**Crystals that contain zirconium and their band gap, maximum zone-centre phonon frequency without LO shift and formation energy**

Below are 14 crystals that contain zirconium. We calculated their band gap, maximum zone-centre phonon frequency without LO shift and formation energy with PBE, using the unnamed code.

```
crystal     structure  band gap (eV)  max. phonon at Γ, no LO shift (cm⁻¹)  formation energy (eV/atom)
Zr3C2        P6_3/mmc           0.00                                586.41                      −0.770
ZrPtP2         P4/nmm           0.00                                328.28                      −0.778
Cs2ZrCl2F4     P4/mmm           0.00                                580.32                      −2.597
Zr2NbO6         P-3m1           0.00                                552.16                      −2.976
Cs2ZrBr2F4     P4/mmm           0.00                                553.98                      −2.496
Zr2CuPt        P4/mmm           0.00                                212.06                      −0.554
ZrTiInN         P-6m2           0.00                                515.22                      −1.051
ZrTi2VSi4        Pmm2           0.00                                408.82                      −0.457
ZrHfN          Pmn2_1           0.00                                537.21                      −1.222
SrZrAg2Te4       Cmm2           1.05                                218.92                      −0.729
KZr2BiO6         C2/m           3.02                                735.46                      −2.504
BaSr2Zr3O9      P-3m1           3.27                                786.10                      −3.254
SrZrHfPbO6        I-4           3.41                                775.17                      −2.889
ZrHfO4          P-4m2           4.27                                633.94                      −3.396
```

Compare the formation energy and maximum zone-centre phonon frequency without LO shift columns. Mostly, where the formation energy is higher, the maximum zone-centre phonon frequency without LO shift is lower. Take Zr3C2 and Zr2NbO6. The formation energy of Zr3C2 is higher (−0.770 eV/atom vs. −2.976 eV/atom), but its maximum zone-centre phonon frequency without LO shift is higher (586.41 cm⁻¹ vs. 552.16 cm⁻¹). This goes against the trend. Compare ZrTi2VSi4 with SrZrAg2Te4 as well. The formation energy is −0.457 eV/atom for ZrTi2VSi4 and −0.729 eV/atom for SrZrAg2Te4. So ZrTi2VSi4 has the higher formation energy. But the maximum zone-centre phonon frequency without LO shift of ZrTi2VSi4 (408.82 cm⁻¹) is higher than that of SrZrAg2Te4 (218.92 cm⁻¹). This is a further exception. 5 crystals in the table contain oxygen. Their mean maximum zone-centre phonon frequency without LO shift is 696.57 cm⁻¹. For the others, the mean is 437.91 cm⁻¹.